The maximum zone-centre phonon frequency without LO shift, minimum optical phonon frequency and lattice parameter a of 11 crystals with the Heusler structure that contain tin are given below. Each value is a calculated result. The calculations used PET-OMat-S in UPET 0.3.1.

| crystal | max. phonon at Γ, no LO shift (cm⁻¹) | min. optical phonon at Γ (cm⁻¹) | a (Å) |
|---|---|---|---|
| FeOs2Sn | 204.30 | 124 | 6.26 |
| Li2SnPb | 255.79 | 17 | 7.03 |
| LiSnPb2 | 155.69 | 56 | 7.62 |
| Cu2AuSn | 150.14 | 93 | 6.38 |
| ScPt2Sn | 191.51 | 15 | 6.62 |
| MnRh2Sn | 197.76 | 143 | 6.29 |
| In2NiSn | 108.02 | -80 | 7.06 |
| NiAg2Sn | 150.95 | 95 | 6.52 |
| Li2CdSn | 288.68 | 70 | 6.73 |
| Li2MgSn | 333.62 | 132 | 6.66 |
| FeCo2Sn | 221.68 | 173 | 5.99 |

Of all crystals here, LiSnPb2 has the largest lattice parameter a. Its value is 7.62 Å. The smallest lattice parameter a is that of FeCo2Sn, at 5.99 Å. The minimum optical phonon frequency mostly falls as the lattice parameter a grows. A few crystals may break this pattern. Li2MgSn and Cu2AuSn go against this tendency. Li2MgSn has the larger lattice parameter a, 6.66 Å against 6.38 Å. Yet its minimum optical phonon frequency is higher, 132 cm⁻¹ against 93 cm⁻¹. Negative entries in the phonon table are imaginary frequencies. Such a frequency shows that the crystal is not stable in the given structure.